For 13 crystals that contain gallium, the volume per atom and formation energy were computed with PBEsol, using VASP. The results are given in the table. The mean atomic mass in the table is not a result of the calculations. It follows directly from the formula.

| crystal | volume per atom (Å³) | mean atomic mass (u) | formation energy (eV/atom) |
|---|---|---|---|
| Al2GaBi3 (Imm2) | 31.93 | 125.10 | 0.0925 |
| AlGa3In2Sb3As3 (Cm) | 27.33 | 87.99 | -0.1597 |
| Al2Ga3Bi2As3 (R3m) | 26.28 | 90.59 | -0.0939 |
| Ga5SbAsP3 (R3m) | 22.19 | 63.82 | -0.2784 |
| AlGaAsP (Fmm2) | 21.50 | 50.65 | -0.4223 |
| Y2GaBP4 (Pm) | 19.56 | 47.78 | -0.6967 |
| Ti3V3GaGe (R3) | 14.30 | 54.85 | -0.3155 |
| Ga2InN3 (P6_3mc) | 12.70 | 49.38 | -0.3583 |
| GdGaO3 (C2/m) | 12.66 | 54.99 | -2.6354 |
| Sc2GaCu3O6 (C2/m) | 12.07 | 37.19 | -2.0658 |
| Sc6Al3GaB2N12 (P31m) | 11.52 | 25.42 | -1.2584 |
| GaFeCo2 (Heusler) | 11.19 | 60.86 | -0.2461 |
| VGaCu4O8 (I-4m2) | 10.85 | 35.92 | -1.2223 |

Crystals with a higher formation energy mostly have a higher mean atomic mass as well, though this is a tendency and not a strict rule. Compare Y2GaBP4 with GdGaO3. Although Y2GaBP4 has the higher formation energy (-0.6967 eV/atom versus -2.6354 eV/atom), its mean atomic mass of 47.78 u is lower than the 54.99 u of GdGaO3.

The formation energy ranges from -2.6354 eV/atom for GdGaO3 to 0.0925 eV/atom for Al2GaBi3. Of the crystals in the table, 3 contain oxygen. Their mean formation energy is -1.9745 eV/atom, while the others average -0.3737 eV/atom. Whether all of these crystals can be made is not something these calculations show, and some of them exist only on paper.